The table covers 11 crystals that contain magnesium. Each row gives the effective hole mass and band gap as calculated with PBE in VASP. With PBE, calculated band gaps usually come out below the measured ones. Not all of these crystals are necessarily possible to make, and calculations like these cannot decide that. Some exist only on paper.

```
crystal             hole mass (mₑ)  band gap (eV)
Mg3Hg3Se5S (Cm)              0.145           0.32
MgZn3Cd2O6 (C2)              0.399           0.55
Mg3Hg3SeS5 (Cm)              0.266           0.66
CaMg2Sb2 (P-3m1)             0.209           0.80
Mg6HgTe7 (R3m)               0.253           0.81
Mg4Te2SeS (P4/mmm)           0.501           0.82
MgZn5O6 (P3m1)               0.591           0.97
MgZn4Se2S3 (R3m)             0.386           1.44
Mg3Sc2N4 (C2/c)              0.520           1.80
Mg2BeSeS2 (P3m1)             0.578           2.51
Mg3SiO5 (P4/nmm)             1.579           3.81
```

The extremes of the effective hole mass are Mg3SiO5 at 1.579 mₑ and Mg3Hg3Se5S at 0.145 mₑ. There is a tendency for the band gap to be larger where the effective hole mass is larger. MgZn3Cd2O6 and Mg6HgTe7 go against this: the effective hole mass of MgZn3Cd2O6 is larger (0.399 mₑ against 0.253 mₑ), yet its band gap is smaller (0.55 eV against 0.81 eV). For the 3 crystals that contain oxygen, the mean effective hole mass comes to 0.856 mₑ, compared with 0.357 mₑ for all other entries.